# Table of band gap and density for crystals that contain potassium

This table lists the band gap and density of 8 crystals that contain potassium. All values were calculated with rSCAN in VASP 6.6.1.

```
crystal,band gap (eV),density (g/cm³)
KCl (rock salt),5.793,2.004
KAlSiO4 (P31c),5.202,2.619
K2PdC2 (P-3m1),1.539,2.910
KI (rock salt),4.476,3.084
KAlGeO4 (P31c),4.428,3.124
KNbO3 (R3m),2.512,4.517
K2AuP (Cmcm),1.139,4.542
KLaTe2 (R-3m),1.966,4.575
```

Crystals with a larger band gap tend to have a lower density. Take KAlGeO4 and K2PdC2. The band gap of KAlGeO4 is larger, 4.428 eV against 1.539 eV. But its density is higher, 3.124 g/cm³ against 2.910 g/cm³. The band gap spans a range from 1.139 eV for K2AuP to 5.793 eV for KCl.